Reading a table of silicon-doped crystals: maximum gap near the Fermi level, distance to the site's neighbours and change in volume per atom

We begin with a table of 7 silicon-doped crystals, giving the maximum gap near the Fermi level, distance to the site's neighbours and change in volume per atom of each as calculated with r2SCAN+D4 in the unnamed program.

| crystal | crystal structure | defect | max. gap near the Fermi level (eV) | mean distance to neighbours (Å) | change in volume (%) |
|---|---|---|---|---|---|
| In3AsP2 | P3m1 | Si-doped, cell of 24 atoms | 0.589 | 2.564 | 0.6 |
| BaIn2O4 | P2_1/m | Si-doped, cell of 28 atoms | 2.412 | 1.871 | -1.9 |
| AlIn4As2P3 | R3m | Si-doped, cell of 30 atoms | 0.744 | 2.541 | 0.4 |
| Al4SbAs2P | P-42m | Si-doped, cell of 64 atoms | 0.902 | 2.446 | 0.4 |
| AlGaBAs3 | P3m1 | Si-doped, cell of 54 atoms | 0.672 | 2.346 | -0.2 |
| Zn2AsHO5 | P-1 | Si-doped, cell of 36 atoms | 3.109 | 1.630 | -1.7 |
| Li4HN | I4_1/a | Si-doped, cell of 60 atoms | 0.962 | 2.433 | 5.8 |

As a general tendency, where the maximum gap near the Fermi level is larger, the distance to the site's neighbours is smaller. This does not hold for every pair. Although the maximum gap near the Fermi level of Si-doped Al4SbAs2P (0.902 eV) is larger than that of Si-doped AlGaBAs3 (0.672 eV), the distance to the site's neighbours of Si-doped Al4SbAs2P is larger: 2.446 Å against 2.346 Å.